**Minimum direct gaps calculated for crystals of space group P3m1**

For 11 crystals of space group P3m1, the minimum direct gaps are given in the following table. The values were obtained from calculations with LDA in GPAW. Before these calculations, the crystal structures had been relaxed with rev-vdW-DF2. No calculation is needed for the mean atomic mass, since it follows from the formula of each crystal.

| crystal | mean atomic mass (u) | minimum direct gap (eV) |
|---|---|---|
| W2SeS3 | 90 | 1.4 |
| GaGe2BiS5 | 65 | 0.5 |
| W2Se3S | 106 | 1.2 |
| HfSn2Se4S2 | 88 | 0.8 |
| WMoSe2S2 | 84 | 1.4 |
| Pt2Sn2SeS7 | 78 | 1.2 |
| WMo2O6 | 52 | 1.2 |
| ZrSeS | 67 | 1.1 |
| HfZnGe2O5 | 52 | 0.3 |
| Mo2Te3Se | 109 | 0.8 |
| W4Te7Se | 142 | 0.7 |

A clear link between mean atomic mass and minimum direct gap is not apparent in this set of crystals.

These results do not indicate whether each crystal can be made. Some of the crystals have so far been described only on paper.